# Films that contain phosphorus compared by ionisation energy, electron affinity and band gap

Tabulated are calculated ionisation energy, electron affinity and band gap (PBE, SIESTA 5.4.2) for 9 films that contain phosphorus. The calculations use structures previously relaxed with PBEsol.

```
crystal           crystal structure                    film  ionisation energy (eV)  electron affinity (eV)  band gap (eV)
Ga2InP3(010)                   Imm2                   5.9 Å                     5.2                   5.003          0.206
Li4PC2N3(110)                  Amm2                   8.0 Å                     4.8                   1.730          3.098
Rb4PCl(100)                  Pmn2_1                  10.7 Å                     1.0                   0.841          0.169
Al2SbP(11-20)                   R3m                   8.2 Å                     5.0                   4.088          0.889
K4ZnP2(11-20)                  R-3m                   5.6 Å                     1.4                   0.420          1.016
AlP(110)                          –  10 Å, P at the surface                     5.6                   4.606          0.955
GaPO4(100)                      I-4                   7.4 Å                     8.5                   5.262          3.228
Al2Ga3As2P3(100)               Imm2                   3.9 Å                     5.4                   3.494          1.859
YZnPO(11-20)                   R-3m                   5.8 Å                     4.0                   2.777          1.260
```

Crystals with a higher ionisation energy mostly have a larger electron affinity as well. The trend does not hold for Li4PC2N3(110) and YZnPO(11-20): with a higher ionisation energy (4.8 eV against 4.0 eV), Li4PC2N3(110) has a smaller electron affinity (1.730 eV against 2.777 eV). The electron affinity is largest for GaPO4(100), at 5.262 eV, and smallest for K4ZnP2(11-20), at 0.420 eV.